Calculations with PBEsol in Quantum ESPRESSO 7.5 gave the band gap and formation energy of the 8 crystals that contain oxygen listed here. The band gaps from PBEsol were likely to be smaller than measured ones, which is usual for this method.

| crystal | structure | band gap (eV) | formation energy (eV/atom) |
|---|---|---|---|
| TiWO5 | Amm2 | 0.0 | -2.4864 |
| Mg2Zn3CdO6 | R3 | 1.2 | -1.7865 |
| Zr2HfNbO8 | R-3m | 0.0 | -3.2403 |
| Sr2TaFeO6 | P4/mmm | 0.0 | -2.6885 |
| CuScO2 | P-6m2 | 0.0 | -2.0799 |
| Sr4MgTi3O10 | Cm | 0.0 | -2.9571 |
| CsSbO2 | C2/c | 2.4 | -1.5182 |
| CsNa3O2 | C2/m | 1.4 | -1.1251 |

No crystal in the table exceeded CsNa3O2 in formation energy, which came to -1.1251 eV/atom, and none fell below Zr2HfNbO8, at -3.2403 eV/atom. The table showed a tendency for crystals of larger band gap to have a higher formation energy. Not every crystal followed this tendency. CsSbO2, with a band gap of 2.4 eV, had a larger band gap than CsNa3O2 (1.4 eV), yet its formation energy of -1.5182 eV/atom was lower than the -1.1251 eV/atom of CsNa3O2.